This entry collects volume per atom and density for 8 elemental crystals. None of the values is measured: I calculated all of them in the unnamed plane-wave code with r2SCAN.

| crystal | structure | volume per atom (Å³) | density (g/cm³) |
|---|---|---|---|
| Tl | fcc | 29.82 | 11.38 |
| Ni | Fddd | 10.55 | 9.24 |
| Cd | Pm-3m | 25.54 | 7.31 |
| Ge | hcp | 18.75 | 6.43 |
| I | Cmce | 44.25 | 4.76 |
| Ti | I4/mmm | 17.19 | 4.62 |
| P | C2/m | 28.75 | 1.79 |
| N | Pa-3 | 23.29 | 1.00 |

No crystal here exceeds the volume per atom of I, which is 44.25 Å³, and none falls below that of Ni, which is 10.55 Å³. In this table the density and the volume per atom show no clear relation. Dividing the mean atomic mass by the volume per atom gives the density. If the mass is in u and the volume in Å³, the result times 1.6605 is the density in g/cm³.